For 12 films with (111) faces, the work function and mean nearest-neighbour distance given here were obtained from LDA calculations carried out with CP2K.

```
crystal	crystal structure	film	work function (eV)	mean nearest-neighbour distance (Å)
Cr(111)	–	7 Å, Cr at the surface	3.791	2.2447
V2Cr7(111)	–	7 Å, V at the surface	3.997	2.2861
Co(111)	fcc	4.0 Å	4.941	2.3445
Cr7Mo2(111)	–	7 Å, Mo at the surface	3.925	2.3594
Ni3Ge(111)	Cu3Au type	6.1 Å	5.005	2.4289
NiAs2(111)	–	10 Å, As at the surface	4.803	2.4462
Ni3Sb2As4(111)	–	10 Å, Sb at the surface	4.555	2.4766
Ni3Bi2As4(111)	–	10 Å, Bi at the surface	4.207	2.4780
Ag2Sn(111)	–	8 Å, Ag at the surface	4.581	2.8311
Te(111)	Pm-3m	14.5 Å	5.016	3.0678
Sc(111)	–	8 Å, Sc at the surface	3.634	3.0832
Sn(111)	–	8 Å, Sn at the surface	3.898	3.1192
```

No evident connection between the work function and the mean nearest-neighbour distance emerges from these data.